## Calculated density of states near the Fermi level, elastic constant C12 and transverse speed of sound for crystals that contain vanadium

For 12 crystals that contain vanadium, density of states near the Fermi level, elastic constant C12 and transverse speed of sound were calculated with PBEsol using the unnamed code and are tabulated below.

| crystal | DOS within 0.2 eV of the Fermi level (states/eV per atom) | C12 (GPa) | transverse speed of sound (km/s) |
|---|---|---|---|
| V8Cr (I4/mmm) | 1.6 | 151.18 | 2.3 |
| V6Mo (R-3) | 1.4 | 172.21 | 2.7 |
| V4Pd5 (I4/mmm) | 1.2 | 180.86 | 2.3 |
| NbVMo (I4mm) | 1.0 | 150.03 | 2.3 |
| V7Pt (Im-3m) | 0.9 | 149.62 | 2.9 |
| V7Co (I4/mmm) | 0.9 | 191.47 | 3.2 |
| VIrRuGe (P4mm) | 0.8 | 126.49 | 2.6 |
| NbVRuC (P-6m2) | 0.7 | 201.98 | 3.0 |
| NbVCS (R3m) | 0.5 | 99.47 | 4.1 |
| Ta2NbVC4 (P4/mmm) | 0.4 | 137.71 | 4.4 |
| ZrVB2 (P4/mmm) | 0.4 | 171.45 | 4.5 |
| TaV2N3 (R32) | 0.1 | 216.72 | 5.1 |

The highest elastic constant C12 belongs to TaV2N3, at 216.72 GPa. The lowest elastic constant C12 belongs to NbVCS, at 99.47 GPa. These entries show no clear dependence of the transverse speed of sound on the elastic constant C12. For V6Mo the elastic constant C12 is 172.21 GPa and the transverse speed of sound 2.7 km/s, for ZrVB2 they are 171.45 GPa and 4.5 km/s. Similar elastic constant C12, clearly different transverse speed of sound.